Calculated values of density, Fermi velocity and volume per atom are reported here for 8 elemental crystals. They were obtained with SIESTA at the vdW-DF-cx level.

```
crystal,density (g/cm³),mean Fermi velocity (×10⁵ m/s),volume per atom (Å³)
S (Cmmm),3.146,14.778,16.92
Ti (bcc),4.733,3.096,16.79
Nb (fcc),8.448,5.176,18.26
Ni (fcc),9.247,2.815,10.54
Ta (fcc),16.358,5.769,18.37
Ta (bcc),16.877,6.152,17.80
W (fcc),18.867,4.720,16.18
Pt (fcc),21.310,4.261,15.20
```

As a rule, though not in every case, the Fermi velocity is higher for crystals whose volume per atom is larger. The trend does not hold for Nb and S. The volume per atom is larger for Nb (18.26 Å³) than for S (16.92 Å³), but the Fermi velocity of Nb, 5.176 ×10⁵ m/s, is lower than the 14.778 ×10⁵ m/s of S. The values of Fermi velocity span the interval between 2.815 ×10⁵ m/s, for Ni, and 14.778 ×10⁵ m/s, for S. Although the volume per atom is nearly identical for S (16.92 Å³) and Ti (16.79 Å³), their Fermi velocities differ markedly, at 14.778 ×10⁵ m/s and 3.096 ×10⁵ m/s.